**Calculated density of states near the Fermi level and work function of films with (110) faces**

We calculated the density of states near the Fermi level and work function of 7 films with (110) faces with rev-vdW-DF2, using CP2K, and collected the results in the table below. The geometries used here had been relaxed with PBE first.

| crystal | crystal structure | film | DOS within 0.2 eV of the Fermi level (states/eV per atom) | work function (eV) |
|---|---|---|---|---|
| MgAlAg2(110) | Heusler | 6.9 Å | 0.4 | 4.5 |
| Mg2ZnPd(110) | Heusler | 4.6 Å | 0.5 | 3.8 |
| NaLi2Ga2AgH4(110) | – | 8 Å, Ag at the surface | 0.1 | 3.6 |
| TiTa(110) | CsCl type | 9.3 Å | 1.7 | 4.7 |
| Al2CuIr(110) | Cmme | 10.8 Å | 0.3 | 5.0 |
| WMoSi2Ge2(110) | C2/m | 12.2 Å | 0.5 | 5.1 |
| MoB4(110) | Immm | 7.6 Å | 0.3 | 5.2 |

There is no obvious link between the density of states near the Fermi level and the work function here. The density of states near the Fermi level is highest for TiTa(110) (1.7 states/eV per atom) and lowest for NaLi2Ga2AgH4(110) (0.1 states/eV per atom).